We report change in volume per atom and maximum gap near the Fermi level of 7 point defects in crystals that contain oxygen, all computed with PBEsol using Quantum ESPRESSO.

```
crystal    crystal structure                                         defect  change in volume (%)  max. gap near the Fermi level (eV)
Li2AlGaO4               C2/m                     Cd-doped, cell of 32 atoms                  3.26                               3.899
BaSnO3                P4/mmm  25% In, −3% biaxial strain in the (001) plane                  1.45                               2.001
La2Zr2O7               Fd-3m                     Hf-doped, cell of 44 atoms                 −0.09                               3.921
ZrHfTi2O8               Cmm2                                        6.25% P                  9.32                               0.796
BaSrHf2O6               Cmmm                                        16.7% N                  2.04                               2.446
TiSiO4                 F-43m                     Ga-doped, cell of 24 atoms                 −0.14                               3.948
GeSn3O8                 Pmmm                     Bi-doped, cell of 24 atoms                  3.48                               1.058
```

The maximum gap near the Fermi level ranges from 0.796 eV for ZrHfTi2O8 with 6.25% P to 3.948 eV for Ga-doped TiSiO4. Change in volume per atom and maximum gap near the Fermi level tend to move in opposite directions across the table. One departure: Cd-doped Li2AlGaO4 exceeds BaSnO3 with 25% In in change in volume per atom (3.26 % against 1.45 %), while its maximum gap near the Fermi level of 3.899 eV is larger than the 2.001 eV of BaSnO3 with 25% In.